Films that contain silicon: electron affinity and surface energy

The electron affinity and surface energy of 8 films that contain silicon were calculated with r2SCAN. The program was VASP 6.6.1. The results are in the table.

```
crystal          crystal structure    film  electron affinity (eV)  surface energy (J/m²)
ZrTiPt2Si2(100)             Pmn2_1   3.8 Å                   4.348                  2.206
BeSiAs2(110)                 I-42d   3.8 Å                   4.335                  0.787
ZnSiN2(11-20)                 P3m1   4.6 Å                   4.247                  1.511
Si3As3N(0001)               P6_3/m   3.8 Å                   3.595                  0.130
Sr2HfSiO6(110)               Fm-3m  10.9 Å                   3.573                  2.635
HfSiC2(11-20)                  R3m   9.9 Å                   2.775                  1.535
LiSi2N3(110)                Cmc2_1   9.2 Å                   1.495                  1.882
K2SiF6(110)                  Fm-3m   5.7 Å                   0.785                  0.222
```

The electron affinity ranges from 0.785 eV for K2SiF6(110) to 4.348 eV for ZrTiPt2Si2(100). Compare the surface energy with the electron affinity. No clear pattern appears. A similar surface energy does not mean a similar electron affinity. ZnSiN2(11-20) and HfSiC2(11-20) show this. Their surface energy values are 1.511 J/m² and 1.535 J/m². Their electron affinity values are 4.247 eV and 2.775 eV.